The following table gives the effective electron mass, band gap and effective hole mass of 9 crystals of space group C2/m. The values are results of PBEsol calculations carried out in VASP.

```
crystal	electron mass (mₑ)	band gap (eV)	hole mass (mₑ)
NaTlSb2Te4	0.1	0.40	0.15
In2IBr	0.2	0.81	0.23
KHgSe	0.2	0.65	1.06
Bi4NClO4	0.3	0.59	0.94
Mg2P2O7	0.5	5.38	2.20
Ca2I3Br	0.6	3.43	0.80
Si3CO8	0.7	3.08	1.44
Ta2CdO6	0.9	3.67	1.14
BaZr2O5	1.2	3.12	3.44
```

The effective hole mass and the effective electron mass broadly go together: crystals whose effective hole mass is larger mostly have a larger effective electron mass. A departure from this is found for KHgSe and Ca2I3Br. Although the effective hole mass of KHgSe is larger (1.06 mₑ versus 0.80 mₑ), its effective electron mass is smaller (0.2 mₑ versus 0.6 mₑ).

Band gaps obtained with PBEsol tend to be smaller than the measured gaps.